For 19 crystals of space group Immm, the table gives the maximum atomic spin moment, density and mean nearest-neighbour distance obtained from PBE calculations in VASP.

```
crystal   max. spin moment of an atom (μB)  density (g/cm³)  mean nearest-neighbour distance (Å)
Fe3Pt2                                2.89             13.6                                2.655
Co4Pd                                 1.78              9.6                                2.440
Ta3CrO8                               2.69              8.6                                2.011
Mg4CoO5                               2.56              4.1                                2.110
VSn3O8                                0.97              6.2                                2.004
GaFeF5                                3.66              3.9                                1.912
TaNbV2O8                              1.68              6.2                                2.000
Co2Rh                                 1.81             10.0                                2.552
Cs2TiAsP                              0.62              2.7                                2.891
Nb2VN3                                1.22              7.6                                2.138
AlFeF5                                3.67              3.4                                1.838
CrMoB4                                1.73              6.3                                1.940
Ti2CrN3                               2.19              5.6                                2.080
Fe2MoB4                               0.77              7.2                                1.944
Ta2CrN3                               2.62             12.3                                2.129
FePb2O3                               2.81              9.0                                2.161
Sr2MnO3                               3.25              5.1                                2.153
Na2CuO2                               0.49              3.5                                2.132
Ni2Cu3                                0.20              8.9                                2.491
```

The mean nearest-neighbour distance gives no clear indication of the maximum atomic spin moment here. Nearly equal in mean nearest-neighbour distance, at 2.138 Å and 2.161 Å, Nb2VN3 and FePb2O3 still differ clearly in maximum atomic spin moment, at 1.22 μB and 2.81 μB.